Calculated band gaps for crystals that contain zirconium

The band gaps of 16 crystals that contain zirconium were calculated with TASK in GPAW and are gathered in the table that follows. Atomic positions and cells were taken from a prior relaxation with PBE. The mean atomic mass needs no calculation of this kind, since it is fixed by the formula of each crystal.

```
crystal           structure  mean atomic mass (u)  band gap (eV)
Zr2TiSiO8              Cmm2                 32.20            3.0
Zr2SiGeO8              Cmm2                 34.26            3.8
ZrHfSi2O8             I-4m2                 37.82            6.0
Li2ZrWO6                 R3                 38.49            4.0
Sr2ZrTiO6              I4/m                 41.03            3.5
ZrO2                   Pbcn                 41.07            5.5
ZrO2               P4_2/nmc                 41.07            5.2
ZrO2               I4_1/amd                 41.07            5.1
Zr2HfSiO8             I-4m2                 43.08            5.4
Zr2HfSiO8             P-4m2                 43.08            3.4
Zr3Ge3N8                 R3                 43.12            2.1
ZrSnO4                 Cmmm                 45.66            3.4
Zr3Sn3N8                 R3                 52.99            2.0
BaZrO3     cubic perovskite                 55.31            4.4
ZrTiPb2O6               R3m                 64.95            3.5
PbZrO3                 Amm2                 69.28            4.2
```

Plotted against each other, the band gap and the mean atomic mass of these crystals scatter without a clear trend. Separating out the 3 crystals that contain hafnium gives a mean band gap of 4.9 eV for that group and 3.8 eV for the remainder.